### A table of surface energy and band gap for films with (100) faces

The table below lists the surface energy and band gap of 8 films with (100) faces. All values were calculated with PBE+D3(BJ) using CP2K.

| crystal | crystal structure | film | surface energy (J/m²) | band gap (eV) |
|---|---|---|---|---|
| CsGaS2(100) | C2/c | 10.7 Å | 0.3 | 2.43 |
| In5SbAs2P2(100) | Imm2 | 4.4 Å | 0.6 | 1.54 |
| AlInO3(100) | C2/m | 12.8 Å | 0.7 | 2.38 |
| LaBiSe2O(100) | P4/nmm | 8.2 Å | 0.7 | 0.69 |
| Zn3SO2(100) | Imm2 | 6.9 Å | 0.8 | 1.85 |
| CaAg(100) | Cmcm | 6.2 Å | 0.9 | 0.00 |
| SrSi(100) | Cmcm | 7.2 Å | 1.2 | 0.00 |
| SnO2(100) | rutile | 4.8 Å | 1.4 | 1.50 |

There is a tendency in the table for the band gap to be smaller where the surface energy is higher. SnO2(100) and CaAg(100) are one example that goes against this tendency. SnO2(100) has the higher surface energy (1.4 J/m² against 0.9 J/m²), but its band gap is larger: 1.50 eV against 0.00 eV.